All values below come from PET-OMat-S+D3(BJ) calculations in UPET 0.3.1 and give the density and volume per atom of 9 crystals of three elements.

| crystal | structure | density (g/cm³) | volume per atom (Å³) |
|---|---|---|---|
| BaNaBi | P-62m | 5.66 | 36.12 |
| Zr2Se3S | Cm | 5.25 | 23.82 |
| W2Te3Se | P-6m2 | 9.89 | 23.21 |
| Zr2HfS6 | P-3m1 | 5.56 | 18.35 |
| MgSe2O5 | C2/c | 4.05 | 13.45 |
| Ge3PbO8 | C2/m | 7.17 | 10.68 |
| MgSiN2 | I-42d | 3.17 | 10.54 |
| TiGeO4 | Pmn2_1 | 5.08 | 10.05 |
| CdB2H8 | P4_2nm | 2.29 | 9.35 |

As a rule, where the volume per atom is larger, the density is higher too. Exceptions exist, among them Zr2Se3S and Ge3PbO8. The volume per atom of Zr2Se3S is larger (23.82 Å³ versus 10.68 Å³), while its density is lower (5.25 g/cm³ versus 7.17 g/cm³). Density is mean atomic mass over volume per atom. The factor 1.6605 converts u per Å³ into g/cm³. Of all entries, W2Te3Se has the highest density, 9.89 g/cm³, and CdB2H8 the lowest, 2.29 g/cm³. With almost equal volumes per atom (10.68 Å³ and 10.54 Å³), Ge3PbO8 and MgSiN2 still differ clearly in density: 7.17 g/cm³ against 3.17 g/cm³.